Each of the 7 point defects in crystals that contain selenium in the table has its gap between filled and empty levels and maximum atomic spin moment from a calculation with PBE, run in VASP.

| crystal | crystal structure | defect | gap between filled and empty levels (eV) | max. spin moment of an atom (μB) |
|---|---|---|---|---|
| Al2TeSe | – | Bi-doped, sheet, cell of 48 atoms | 0.307 | 0.21 |
| GeSe2 | I-42d | Cl-doped, cell of 24 atoms | 0.154 | 0.11 |
| NaCrSe2 | R-3m | Ti-doped, cell of 28 atoms | 0.085 | 3.04 |
| GaSe | – | 12.5% As, sheet | 0.070 | 0.18 |
| TiGeSn2Se8 | P-4 | Ga-doped, cell of 24 atoms | 0.000 | 0.12 |
| AlInHgSe2S2 | C2 | Ag-doped, cell of 35 atoms | 0.000 | 0.14 |
| BaMgSe2 | R-3m | P-doped, cell of 28 atoms | 0.000 | 0.27 |

In this table, the gap between filled and empty levels and the maximum atomic spin moment show no clear relation.